I calculated the effective electron mass and effective hole mass of 6 crystals that contain antimony with PBE, using GPAW with local orbitals, and the table lists the results. The structures used here had been relaxed beforehand with PBEsol, not with the method of the calculations themselves. Of the quantities listed, only the mean atomic mass is not a calculated value, because it is given by the formula.

```
crystal        structure  mean atomic mass (u)  electron mass (mₑ)  hole mass (mₑ)
Al2GaInSb4            P1                  90.7               0.044             0.1
Ga2In2SbP3          Fmm2                  73.0               0.054             0.1
TaPb2SbO6           Amm2                  81.3               0.613             0.5
Fe4Sb3AsS4            P1                  66.0               1.008             1.0
AgSbF4              Cmmm                  50.9               0.946             1.0
ZrCoSb      half-Heusler                  90.6               1.670             1.2
```

Where one crystal has a larger effective hole mass than another, its effective electron mass is usually larger too.